Computed shear modulus and mean nearest-neighbour distance of crystals that contain gallium

For each of 11 crystals that contain gallium, the table gives the shear modulus and mean nearest-neighbour distance as calculated with PET-OMat-S in UPET.

| crystal | structure | shear modulus (GPa) | mean nearest-neighbour distance (Å) |
|---|---|---|---|
| ScAl3Ga2N6 | P3m1 | 92.31 | 1.933 |
| GaN | zinc blende | 105.95 | 1.969 |
| GaAlN2 | R-3m | 155.31 | 2.069 |
| GaIn2N3 | Cmc2_1 | 65.20 | 2.075 |
| Sc4GaN5 | R-3m | 107.80 | 2.230 |
| AlGa2As2N | I-4m2 | 46.26 | 2.272 |
| AlGa2P3 | P3m1 | 48.86 | 2.383 |
| Ga2InP3 | Imm2 | 40.46 | 2.412 |
| Ga4In4Sb3As3P2 | C2 | 28.08 | 2.571 |
| HfCrGa4 | Pmmm | 31.03 | 2.633 |
| AlGa3In2Sb5As | Cm | 24.38 | 2.669 |

Where the shear modulus is higher, the mean nearest-neighbour distance is mostly smaller. GaAlN2 does not follow this: its shear modulus is higher than that of ScAl3Ga2N6 (155.31 GPa against 92.31 GPa), yet its mean nearest-neighbour distance is larger (2.069 Å against 1.933 Å). The largest mean nearest-neighbour distance in the table belongs to AlGa3In2Sb5As (2.669 Å), the smallest to ScAl3Ga2N6 (1.933 Å). The calculations here do not establish that each crystal can be made. A few of them exist only on paper.